The table lists elastic constant C13, elastic constant C44 and Poisson's ratio for 8 crystals of three elements, calculated with SevenNet-l3i5 in SevenNet.

```
crystal            C13 (GPa)  C44 (GPa)  Poisson's ratio
Al2CoIr (P4/mmm)       183.0        107             0.33
Co2RhIr (P3m1)         185.7         98             0.34
Ti3TaCo8 (R3m)         136.6         60             0.34
Mg3ZnSe4 (P4/mmm)       47.5         36             0.29
Ta2MnFe (P4/mmm)       194.8         28             0.43
CdGe2Te3 (P-3m1)        34.0         16             0.32
GeSnTe2 (P4/mmm)         3.9         15             0.25
LiSmO2 (P6_3/mmc)       43.3          4             0.38
```

Elastic constant C13 spans from 3.9 GPa for GeSnTe2 to 194.8 GPa for Ta2MnFe. A higher Poisson's ratio generally goes with a higher elastic constant C13 here, though not in every case. Compare LiSmO2 and Al2CoIr. LiSmO2 has a higher Poisson's ratio (0.38 vs 0.33), but its elastic constant C13 is lower: 43.3 GPa vs 183.0 GPa.